## Films that contain oxygen: electron affinity, ionisation energy and minimum direct gap

CP2K 2026.2 calculations with rev-vdW-DF2 gave the electron affinity, ionisation energy and minimum direct gap of the 7 films that contain oxygen set out in the table. Before these calculations, all structures were relaxed with PBEsol.

| crystal | crystal structure | film | electron affinity (eV) | ionisation energy (eV) | minimum direct gap (eV) |
|---|---|---|---|---|---|
| Y2Si2O7(010) | P2_1/c | 16.2 Å | 2.7 | 6.8 | 4.131 |
| HfO2(100) | P4_2/nmc | 3.6 Å | 2.5 | 6.4 | 3.961 |
| SiO2(001) | P4_12_12 | 7.0 Å | 4.3 | 8.3 | 3.933 |
| NaTaO3(11-20) | R3c | 8.2 Å | 3.9 | 6.8 | 2.916 |
| TaNO(001) | C2/m | 6.4 Å | 4.3 | 6.2 | 2.006 |
| BaO(001) | rock salt | 11.2 Å | 1.5 | 3.3 | 1.969 |
| Ba3In2O6(101) | I4/mmm | 12.4 Å | 3.7 | 4.6 | 1.242 |

Taken across the table, the crystals with the higher ionisation energy mostly show the larger minimum direct gap too. It does not hold for SiO2(001) against Y2Si2O7(010): ionisation energy 8.3 eV against 6.8 eV, but minimum direct gap 3.933 eV against 4.131 eV, so the minimum direct gap of SiO2(001) is smaller. The minimum direct gap is largest for Y2Si2O7(010) (4.131 eV) and smallest for Ba3In2O6(101) (1.242 eV).